Calculated mean nearest-neighbour distance, Young's modulus, minimum optical phonon frequency and bulk modulus for crystals of three elements

The following mean nearest-neighbour distance, Young's modulus, minimum optical phonon frequency and bulk modulus of 15 crystals of three elements were calculated with UPET 0.3.1 at the PET-OMAD-S level.

\begin{tabular}{lrrrr}
\hline
crystal & mean nearest-neighbour distance (Å) & Young's modulus (GPa) & min. optical phonon at Γ (cm⁻¹) & bulk modulus (GPa) \\
\hline
Nb3Zn4W3 (Amm2) & 2.4674 & 185.6 & 58 & 205.3 \\
HfInPd2 (Heusler) & 2.8169 & 110.8 & 91 & 150.5 \\
CaNi2As2 (I4/mmm) & 2.4964 & 95.7 & 40 & 92.5 \\
Ta4C3N (Pm-3m) & 2.2119 & 391.9 & -41 & 309.1 \\
Al3Cu3Ir2 (P3m1) & 2.4692 & 79.1 & 25 & 148.9 \\
Si4Ge2C (Cm) & 2.1250 & 149.9 & 81 & 98.1 \\
Hf2BC (R-3m) & 2.3297 & 303.9 & 136 & 199.1 \\
InBN2 (P-4m2) & 1.7773 & 300.2 & 252 & 213.4 \\
Sc5InN6 (P2/m) & 2.2218 & 331.3 & 127 & 197.7 \\
LaRu2P2 (I4/mmm) & 2.4953 & 162.2 & 80 & 109.6 \\
Zn2AgAu (Heusler) & 2.7002 & 72.2 & 96 & 119.0 \\
MgZnO2 (P3m1) & 1.9732 & 110.3 & 122 & 128.5 \\
Al6RhIr (P-6m2) & 2.6771 & 123.9 & 103 & 156.7 \\
InAlSb2 (R3m) & 2.7045 & 63.4 & 44 & 47.0 \\
SrAs2O6 (P-31m) & 1.9401 & 147.7 & 123 & 113.6 \\
\hline
\end{tabular}

Crystals with a higher Young's modulus mostly have a higher bulk modulus as well, though not without exception. The tendency does not hold for Si4Ge2C and Al3Cu3Ir2. With a higher Young's modulus (149.9 GPa against 79.1 GPa), Si4Ge2C still has a lower bulk modulus (98.1 GPa against 148.9 GPa). Among these crystals, the highest Young's modulus belongs to Ta4C3N and the lowest Young's modulus to InAlSb2. In the phonon frequencies listed here, a negative value stands for an imaginary frequency. Such a mode shows that the structure is unstable as given.